Maximum gap near the Fermi level and maximum atomic spin moment for gallium-doped crystals

Here are maximum gap near the Fermi level and maximum atomic spin moment for 8 gallium-doped crystals. The calculations used HSE06@PBE and were carried out in GPAW. The crystal structures were relaxed with PBEsol before these calculations.

```
crystal    crystal structure                      defect  max. gap near the Fermi level (eV)  max. spin moment of an atom (μB)
KMgF3       cubic perovskite  Ga-doped, cell of 40 atoms                               5.971                             0.404
BeF2                  P6_222  Ga-doped, cell of 27 atoms                               5.259                             0.361
PbF2                    Pnma  Ga-doped, cell of 24 atoms                               2.787                             0.333
Si3GeO8                  P-4  Ga-doped, cell of 24 atoms                               4.514                             0.268
SiGe2SnO8                 C2  Ga-doped, cell of 24 atoms                               2.841                             0.263
Cs3ZnBr5              I4/mcm  Ga-doped, cell of 36 atoms                               2.519                             0.263
SnC3O8                    C2  Ga-doped, cell of 24 atoms                               2.291                             0.223
SiO2                      P1  Ga-doped, cell of 24 atoms                               6.238                             0.155
```

In this table, maximum gap near the Fermi level and maximum atomic spin moment show no clear relation. The maximum gap near the Fermi level ranges from 2.291 eV for Ga-doped SnC3O8 to 6.238 eV for Ga-doped SiO2.